Calculations with r2SCAN in VASP 6.6.1 yield the minimum direct gap and formation energy for 14 crystals that contain aluminium. These values make up the table.

| crystal | structure | minimum direct gap (eV) | formation energy (eV/atom) |
|---|---|---|---|
| ZrAl2Ru | F-43m | 0.45 | -0.580 |
| AlAgHg2S4 | I-42m | 0.90 | -0.552 |
| AlInAs2 | P3m1 | 1.08 | -0.479 |
| AlAuPt2F12 | P-1 | 1.15 | -1.935 |
| AlAgSnTe4 | I-4 | 1.19 | -0.332 |
| YAl3C3 | P6_3/mmc | 1.24 | -0.502 |
| Al2BAs3 | Imm2 | 1.42 | -0.316 |
| NaAlHg2S4 | I-42m | 1.46 | -0.804 |
| ScAlGa6N8 | C2/m | 1.50 | -0.592 |
| YAlIn2O6 | R3 | 3.07 | -2.672 |
| ScZn2Al3O8 | Cm | 3.47 | -2.916 |
| Hf2NbAlO8 | I-4 | 3.68 | -3.498 |
| LaYAl2O6 | P-3m1 | 4.40 | -3.469 |
| Al2Si2O7 | C2/c | 6.08 | -3.198 |

The formation energy is highest for Al2BAs3 (-0.316 eV/atom). It is lowest for Hf2NbAlO8 (-3.498 eV/atom). The formation energy and the minimum direct gap broadly run in opposite directions. Al2BAs3 and ZrAl2Ru form an exception. The formation energy of Al2BAs3 (-0.316 eV/atom) is higher than that of ZrAl2Ru (-0.580 eV/atom). Even so, the minimum direct gap of Al2BAs3 (1.42 eV) is larger than that of ZrAl2Ru (0.45 eV). The 5 crystals that contain oxygen have a mean formation energy of -3.151 eV/atom. The others average -0.677 eV/atom.